Maximum gap near the Fermi level and maximum atomic spin moment of point defects in crystals that contain oxygen

We calculated maximum gap near the Fermi level and maximum atomic spin moment for 13 point defects in crystals that contain oxygen. All values come from PBEsol calculations carried out in GPAW. The crystal structures used here had been relaxed beforehand with PBE.

| crystal | crystal structure | defect | max. gap near the Fermi level (eV) | max. spin moment of an atom (μB) |
|---|---|---|---|---|
| YTaO4 | C2/c | Ta vacancy, cell of 23 atoms | 3.39 | 0.692 |
| MgGa2O4 | spinel | Cu-doped, cell of 28 atoms | 1.69 | 0.603 |
| LiTaO3 | R-3 | 12.5% W | 3.53 | 0.587 |
| HfO2 | P2_1/c | Hf vacancy, cell of 23 atoms | 3.69 | 0.500 |
| CO2 | P4_12_12 | C vacancy, cell of 23 atoms | 6.13 | 0.483 |
| LuYTa2O8 | P2 | Li interstitial, cell of 25 atoms | 4.12 | 0.343 |
| Mg2B2O5 | P-1 | 12.5% Ga | 2.81 | 0.334 |
| YAl3O6 | C2/m | Al vacancy (6-fold site), cell of 29 atoms | 4.48 | 0.250 |
| Si2N2O | Cmc2_1 | Ge-doped, cell of 40 atoms | 2.72 | 0.204 |
| YAlO3 | R-3c | 25% Ba | 4.58 | 0.144 |
| Al3GaO6 | R3 | Cd-doped, cell of 40 atoms | 3.81 | 0.092 |
| GaInO3 | Cm | Hg-doped, cell of 30 atoms | 0.63 | 0.088 |
| HfSiO4 | F-43m | Ga-doped, cell of 24 atoms | 4.69 | 0.072 |

The maximum atomic spin moment ranges from 0.072 μB for Ga-doped HfSiO4 to 0.692 μB for the Ta vacancy in YTaO4. Within this set, there is no evident tendency linking maximum gap near the Fermi level with maximum atomic spin moment. Of the crystals in the table, 3 contain tantalum. Their mean maximum atomic spin moment is 0.541 μB, against 0.277 μB for the others.